## Computed density of states near the Fermi level and work function of films with (010) faces that contain molybdenum

The table below lists the density of states near the Fermi level and work function of 11 films with (010) faces that contain molybdenum, calculated with LDA in VASP. Structural relaxation was carried out separately, with PBEsol, prior to these calculations.

| crystal | crystal structure | film | DOS within 0.2 eV of the Fermi level (states/eV per atom) | work function (eV) |
|---|---|---|---|---|
| WMo2(010) | Fmmm | 6.7 Å | 0.903 | 5.04 |
| WMo3(010) | Immm | 6.7 Å | 0.977 | 4.97 |
| Ti2Cr3Mo5(010) | – | 11 Å, Ti at the surface | 0.880 | 4.97 |
| TiNbMo2(010) | – | 9 Å, Nb at the surface | 0.964 | 4.93 |
| TiMo(010) | – | 9 Å, Ti at the surface | 1.127 | 4.86 |
| TaNbW2Mo2(010) | Amm2 | 9.0 Å | 0.722 | 4.86 |
| CrMo(010) | – | 11 Å, Cr at the surface | 0.978 | 4.84 |
| NbMo(010) | Cmmm | 18.2 Å | 0.763 | 4.77 |
| WMoSi3Ge(010) | Amm2 | 9.1 Å | 0.485 | 4.57 |
| TiCuMo2(010) | – | 9 Å, Cu at the surface | 1.093 | 4.56 |
| TiCoMo(010) | Ima2 | 11.7 Å | 1.196 | 3.98 |

I see no clear relation between the density of states near the Fermi level and the work function in this table. The largest work function in the table belongs to WMo2(010) (5.04 eV), and the smallest to TiCoMo(010) (3.98 eV).